Crystals that contain potassium, with calculated band gaps

For 8 crystals that contain potassium, the band gaps given here were computed at the LDA level using ABINIT. The crystal structures used here had previously been relaxed with PBE. The mean atomic mass requires no calculation beyond the chemical formula of each crystal. The band gaps obtained with LDA are, as a rule, smaller than measured band gaps. Whether all of these crystals can actually be made is not shown by such calculations, and some are known only on paper.

| crystal | structure | band gap (eV) | mean atomic mass (u) |
|---|---|---|---|
| K4LiAlF8 | C2/m | 5.463 | 24.45 |
| K4LiGaF8 | C2/m | 4.511 | 27.50 |
| KLi2AgF4 | I-4 | 2.400 | 29.61 |
| K4LiInF8 | C2/m | 3.890 | 30.72 |
| KNbO3 | R3m | 2.390 | 36.00 |
| KLiHI | P4mm | 3.602 | 43.49 |
| KYS2 | R-3m | 2.165 | 48.03 |
| CsKI2 | P-3m1 | 3.408 | 106.45 |

Taken as a whole, the entries with a larger band gap show a lower mean atomic mass in most cases. The trend does not hold for KLiHI and KLi2AgF4. Although the band gap of KLiHI is larger (3.602 eV compared with 2.400 eV), its mean atomic mass of 43.49 u is higher than the 29.61 u of KLi2AgF4. The band gap is largest for K4LiAlF8 and smallest for KYS2, with values of 5.463 eV and 2.165 eV respectively. The series K4LiAlF8 5.463 eV, K4LiGaF8 4.511 eV, K4LiInF8 3.890 eV shows the band gap decreasing steadily as one element moves down its group.